Computed density and volume per atom across crystals that contain tin

We calculated the density and volume per atom for 13 crystals that contain tin using MACE-MPA-0+D3(BJ) in MACE 0.3.16, and the results are gathered in the table. The mean atomic mass in the table is taken from the formula, not from the calculations.

| crystal | mean atomic mass (u) | density (g/cm³) | volume per atom (Å³) |
|---|---|---|---|
| HfSnO4 (Pmc2_1) | 60.20 | 5.6 | 17.940 |
| ZrSnO4 (I4_1/amd) | 45.66 | 5.6 | 13.555 |
| HfTiSn2S8 (C2/m) | 60.02 | 4.6 | 21.892 |
| SnBr4 (I4/mmm) | 87.67 | 4.6 | 31.631 |
| SiSn7 (P3m1) | 107.38 | 5.5 | 32.225 |
| Sn2SeS3 (C2/m) | 68.76 | 5.0 | 22.951 |
| SnO2 (P4_2/nmc) | 50.24 | 7.3 | 11.491 |
| ZrSnO4 (Pmmm) | 45.66 | 5.9 | 12.796 |
| Sr2HfSnO6 (P4/mmm) | 56.84 | 6.9 | 13.754 |
| ZnSnSbP (Cc) | 84.21 | 5.3 | 26.241 |
| SiSn (Cm) | 73.40 | 4.6 | 26.397 |
| Li2SnS3 (Cmc2_1) | 38.13 | 3.0 | 21.264 |
| Sn2SeS3 (P-1) | 68.76 | 5.0 | 23.002 |

- The volume per atom spans a range from 11.491 Å³ for SnO2 up to 32.225 Å³ for SiSn7, which mark the smallest and largest values in the set.
- By and large, the volume per atom and the mean atomic mass rise together here: where the volume per atom is larger, the mean atomic mass is usually higher too.
- There are exceptions, Li2SnS3 among them. Its volume per atom (21.264 Å³) is larger than that of SnO2 (11.491 Å³), while its mean atomic mass (38.13 u) is lower than that of SnO2 (50.24 u).
- For the 5 entries that contain oxygen, the volume per atom averages 13.907 Å³. For all other entries the average is 25.700 Å³.